The table lists the Poisson's ratio, bulk modulus, Young's modulus and Debye temperature of 9 crystals of space group Pm-3m, calculated with PBEsol in the unnamed plane-wave code.

```
crystal,Poisson's ratio,bulk modulus (GPa),Young's modulus (GPa),elastic Debye temperature (K)
AlIn3Se4,0.410,62,33,164
La3ZrO,0.296,69,84,246
Y3CuN,0.301,90,107,330
La4SeS3,0.290,87,109,300
Sc3ZnO,0.202,110,197,558
Th3YN4,0.278,187,249,395
Ti3AlC,0.229,164,266,685
Ti3TaC4,0.208,290,508,799
NbV3C4,0.216,320,544,916
```

The lowest bulk modulus in the table is that of AlIn3Se4 (62 GPa), and the highest bulk modulus is that of NbV3C4 (320 GPa). In most cases, the bulk modulus is higher where the Young's modulus is higher. Comparing La4SeS3 with Y3CuN gives a counterexample. The Young's modulus of La4SeS3 (109 GPa) exceeds that of Y3CuN (107 GPa), while the bulk modulus of La4SeS3 (87 GPa) is lower than that of Y3CuN (90 GPa). The 3 crystals that contain carbon have a mean bulk modulus of 258 GPa, the others one of 101 GPa.